The table below covers 10 crystals of three elements and gives the Young's modulus, mean nearest-neighbour distance and Debye temperature of each. PET-OMAD-S calculations in UPET supply every value.

| crystal | structure | Young's modulus (GPa) | mean nearest-neighbour distance (Å) | elastic Debye temperature (K) |
|---|---|---|---|---|
| TaW3Si8 | C2/m | 375.28 | 2.617 | 552.8 |
| BaZrO3 | cubic perovskite | 231.14 | 2.265 | 519.0 |
| ZrHfN | Pmn2_1 | 246.82 | 2.224 | 410.5 |
| CaGe2Sn | P4/mmm | 61.43 | 3.085 | 238.9 |
| SiGeSn2 | C2/m | 61.27 | 2.524 | 236.3 |
| Cd2As3P | C2 | 53.88 | 2.434 | 223.4 |
| SrAgGe3 | I4mm | 56.27 | 2.741 | 217.3 |
| InCuSe2 | P3m1 | 50.09 | 2.451 | 207.3 |
| PdPtSn8 | C222 | 57.09 | 2.782 | 180.5 |
| LiAg3Br4 | Pm-3m | 29.88 | 2.823 | 159.7 |

A higher Young's modulus generally goes with a higher Debye temperature in this table. PdPtSn8 breaks the pattern relative to Cd2As3P. Its Young's modulus is higher (57.09 GPa against 53.88 GPa), while its Debye temperature is lower (180.5 K against 223.4 K). At 552.8 K, the Debye temperature of TaW3Si8 is the highest in the table. LiAg3Br4 sits at the other end with 159.7 K.